### Computed volume per atom and density of states near the Fermi level for crystals that contain titanium

This entry gives the calculated volume per atom and density of states near the Fermi level for 11 crystals that contain titanium, obtained with PBEsol in the unnamed code.

```
crystal	volume per atom (Å³)	DOS within 0.2 eV of the Fermi level (states/eV per atom)
TiMo3N4 (C2/m)	9.68	0.390
LaTiPb4 (P6/mmm)	27.77	0.870
Ti4CN3 (Pm-3m)	9.42	0.364
Ti3NbN4 (Cmmm)	9.61	0.419
TiAl2Rh (Pmc2_1)	14.56	0.837
TiVSiGe (Pm)	14.12	0.661
Ti2TaW5 (I4/mmm)	15.77	1.033
Ti3AlB (Pm-3m)	15.15	0.593
Ti2PtIrSi4 (Pm)	14.18	0.449
BaHfTi2O6 (P4/mmm)	11.63	0.450
TiW (Fd-3m)	15.68	1.516
```

Crystals with a larger volume per atom tend to have a higher density of states near the Fermi level as well, though not in every case. One exception involves LaTiPb4 and TiW. The volume per atom of LaTiPb4 (27.77 Å³) exceeds that of TiW (15.68 Å³), while its density of states near the Fermi level (0.870 states/eV per atom) is lower than that of TiW (1.516 states/eV per atom). A mean volume per atom of 9.57 Å³ holds for the 3 crystals that contain nitrogen, against 16.11 Å³ for the rest.